Calculations with PBEsol in the unnamed plane-wave code supplied the band gap and minimum optical phonon frequency shown below for 9 crystals of space group P6_3/mmc that contain oxygen. The mean atomic mass requires no calculation beyond the formula itself.

```
crystal    band gap (eV)  min. optical phonon at Γ (cm⁻¹)  mean atomic mass (u)
KTaO2              1.006                             54.3                  63.0
NaTaO2             1.358                             57.7                  59.0
AlBiO3             1.258                             53.7                  56.8
LiTaO2             1.906                             53.2                  55.0
ScInO3             2.346                             69.1                  41.6
Ga2O3              2.088                             91.4                  37.5
CuScO2             2.328                             50.3                  35.1
LiNbO2             1.664                             69.9                  33.0
Al11InO17          3.752                             36.0                  23.6
```

Across the table, the band gap does not follow the minimum optical phonon frequency in any evident way. For LiTaO2 53.2 cm⁻¹, NaTaO2 57.7 cm⁻¹, KTaO2 54.3 cm⁻¹, where one element moves down its group, the minimum optical phonon frequency shows no consistent trend. With PBEsol, calculated band gaps are generally smaller than those measured.